**Crystals of space group P2/m that contain phosphorus: volume per atom and density**

The volume per atom and density given here for 10 crystals of space group P2/m that contain phosphorus are computed values. They come from PET-OMat-S calculations carried out with UPET 0.3.1.

| crystal | volume per atom (Å³) | density (g/cm³) |
|---|---|---|
| OsAsP | 16.2 | 10.1 |
| LuScBiP | 23.9 | 8.0 |
| TaNb2P3 | 16.5 | 7.7 |
| ZnGaHgP2 | 19.5 | 6.8 |
| Nb6P5C | 15.8 | 6.4 |
| FeNiP4 | 13.1 | 5.0 |
| BaSrP4O12 | 11.7 | 4.3 |
| NaScZn4P4 | 18.1 | 4.2 |
| GaAlP2 | 21.3 | 3.1 |
| BaCaMg4P4 | 23.7 | 2.8 |

Volume per atom and density show no clear relation in this table. Density is mean atomic mass over volume per atom. A mass in u and a volume in Å³ give a ratio that becomes g/cm³ when multiplied by 1.6605. The volume per atom of LuScBiP (23.9 Å³) is close to that of BaCaMg4P4 (23.7 Å³). The density, however, is 8.0 g/cm³ for LuScBiP and 2.8 g/cm³ for BaCaMg4P4.